# Crystals of space group C2/m: computed mean nearest-neighbour distance and minimum direct gap

For 12 crystals of space group C2/m we compute the mean nearest-neighbour distance and minimum direct gap with r2SCAN in VASP. The table gives the values. The column for the mean atomic mass follows from each formula and needs no calculation.

```
crystal    mean nearest-neighbour distance (Å)  mean atomic mass (u)  minimum direct gap (eV)
MgH4Cl2O2                               1.3643                  14.6                      6.2
In2Si2O7                                1.7167                  36.2                      3.6
YCu3Au2O6                               1.8792                  64.1                      0.8
ScInCu2O4                               1.9117                  43.9                      1.6
Cd2Sn3O8                                2.0875                  54.5                      1.8
ZnSn2O3                                 2.1071                  58.5                      2.0
YScAl2N4                                2.1098                  30.5                      2.1
Si                                      2.3379                  28.1                      0.7
AgPSe2                                  2.3817                  74.2                      0.3
NaAu3S2                                 2.4124                 113.0                      1.5
Hg2Pb3S5                                2.7989                 118.3                      0.8
Pb8Se5S3                                3.0257                 134.3                      0.7
```

The mean nearest-neighbour distance and the mean atomic mass tend to move together: where the mean nearest-neighbour distance is larger, the mean atomic mass is usually higher too. A case that does not fit is the comparison of Si (mean nearest-neighbour distance 2.3379 Å, mean atomic mass 28.1 u) with YCu3Au2O6 (mean nearest-neighbour distance 1.8792 Å, mean atomic mass 64.1 u), where the larger mean nearest-neighbour distance is accompanied by a lower mean atomic mass. The mean nearest-neighbour distance is largest for Pb8Se5S3, at 3.0257 Å, and smallest for MgH4Cl2O2, at 1.3643 Å.